The table lists the minimum direct gaps of 15 crystals of space group P-4m2, calculated with PBEsol in FLEUR MaX-R8.1. The geometries used here come from a relaxation with PBE. The mean atomic mass is not a calculated result. It follows from the formula.

| crystal | mean atomic mass (u) | minimum direct gap (eV) |
|---|---|---|
| Mg2SeS | 39.91 | 2.61 |
| LuNbO4 | 55.31 | 1.94 |
| Zn2SeS | 60.45 | 1.36 |
| LuTaN2F2 | 70.32 | 2.40 |
| YTaO4 | 55.64 | 2.79 |
| ZrTiO4 | 33.85 | 2.39 |
| MgZnTe2 | 86.22 | 1.38 |
| MgZnSe2 | 61.91 | 1.61 |
| LaTaO4 | 63.98 | 2.70 |
| Hf3TiO8 | 59.28 | 2.26 |
| Cd2TeSe | 107.85 | 0.28 |
| TaAlO4 | 45.32 | 3.00 |
| ScTaO4 | 48.32 | 2.87 |
| Rb3K3Au2O2 | 79.96 | 0.21 |
| AlInAs2 | 72.91 | 0.42 |

Minimum direct gap: maximum 3.00 eV (TaAlO4), minimum 0.21 eV (Rb3K3Au2O2). In most cases, the crystal with the higher mean atomic mass has the smaller minimum direct gap. LaTaO4 and LuNbO4 go against this. LaTaO4 has the higher mean atomic mass (63.98 u against 55.31 u), yet its minimum direct gap is larger: 2.70 eV against 1.94 eV. Average minimum direct gap of the 5 crystals that contain tantalum: 2.75 eV. Of the others: 1.45 eV.